**Results for films with (11-20) faces: band gap, electron affinity and ionisation energy**

The table below lists the band gap, electron affinity and ionisation energy of 11 films with (11-20) faces, which we calculate with HSE06@PBE in GPAW 26.7.0. The crystal structures come from an earlier relaxation with r2SCAN.

```
crystal	crystal structure	film	band gap (eV)	electron affinity (eV)	ionisation energy (eV)
MgZnO2(11-20)	P3m1	8.2 Å	3.898	3.3	7.151
BaNa2S2(11-20)	P-3m1	9.1 Å	3.363	1.7	5.072
Al2CO(11-20)	P-6m2	8.6 Å	3.292	2.4	5.728
AlInO3(11-20)	R3m	6.5 Å	3.261	4.5	7.734
AlP(11-20)	wurtzite	11.6 Å	2.642	3.6	6.209
CdSe(11-20)	wurtzite	6.4 Å	2.522	3.9	6.406
SiGe(11-20)	wurtzite	7.9 Å, H-capped	2.325	2.8	5.103
YTlS2(11-20)	R-3m	5.9 Å	1.875	2.8	4.724
InAlN2(11-20)	R3m	8.3 Å	1.834	4.1	5.905
LiBC(11-20)	P6_3/mmc	5.5 Å	1.421	3.0	4.408
Cs2PtC2(11-20)	P-3m1	5.8 Å	1.230	0.6	1.839
```

The ionisation energy and the electron affinity largely go together: a higher ionisation energy usually comes with a larger electron affinity. MgZnO2(11-20) and InAlN2(11-20) go against this tendency: MgZnO2(11-20) has the higher ionisation energy (7.151 eV against 5.905 eV), yet its electron affinity is smaller (3.3 eV against 4.1 eV). AlInO3(11-20) has the largest electron affinity in the table, 4.5 eV, and Cs2PtC2(11-20) has the smallest, 0.6 eV.